Given below are band gap, effective electron mass and effective hole mass of 6 crystals that contain aluminium, as calculated with LDA using FLEUR. A separate PBEsol relaxation preceded these calculations.

```
crystal            band gap (eV)  electron mass (mₑ)  hole mass (mₑ)
Al2GaN3 (I4/mmm)           2.438               0.458            0.73
ZnAl2S4 (spinel)           2.293               0.417            0.60
AlP (zinc blende)          1.453               0.317            0.34
AlGa3AsP3 (R3m)            1.172               0.333            0.20
Al2InSb3 (P3m1)            0.509               0.041            0.09
AlGa3SbP3 (R3m)            0.409               0.118            0.17
```

At 2.438 eV, the band gap of Al2GaN3 is the largest in the table. The smallest is that of AlGa3SbP3, at 0.409 eV. Where the band gap is larger, the effective hole mass is usually larger as well. Compare Al2InSb3 (band gap 0.509 eV, effective hole mass 0.09 mₑ) with AlGa3SbP3 (band gap 0.409 eV, effective hole mass 0.17 mₑ). Al2InSb3 has the larger band gap, yet the smaller effective hole mass.

Calculated band gaps at the LDA level are usually lower than measured ones.